Calculations with PBE+D3(BJ) in GPAW 26.7.0 gave layer spacing, ionisation energy and band gap for 6 sheets that contain molybdenum. The table collects the results.

| crystal | form | layer spacing (Å) | ionisation energy (eV) | band gap (eV) |
|---|---|---|---|---|
| MoTe4Br | 2 layers | 6.45 | 4.88 | 0.88 |
| V2WMoO10 | 2 layers | 4.49 | 5.86 | 0.18 |
| MoSe2 | turned 180°, Se over a hollow | 6.43 | 5.07 | 1.16 |
| MoTe2 | turned 180°, Te over a hollow | 7.00 | 4.81 | 1.01 |
| MoS2 | turned 180°, S over a hollow | 6.09 | 5.43 | 1.25 |
| Mo2TeSe2S | 2 layers | 6.82 | 5.20 | 1.19 |

A larger layer spacing mostly goes with a lower ionisation energy. This is a tendency, not a strict rule. Compare Mo2TeSe2S with MoTe4Br. The layer spacing of Mo2TeSe2S is larger: 6.82 Å against 6.45 Å. The ionisation energy of Mo2TeSe2S is higher: 5.20 eV against 4.88 eV.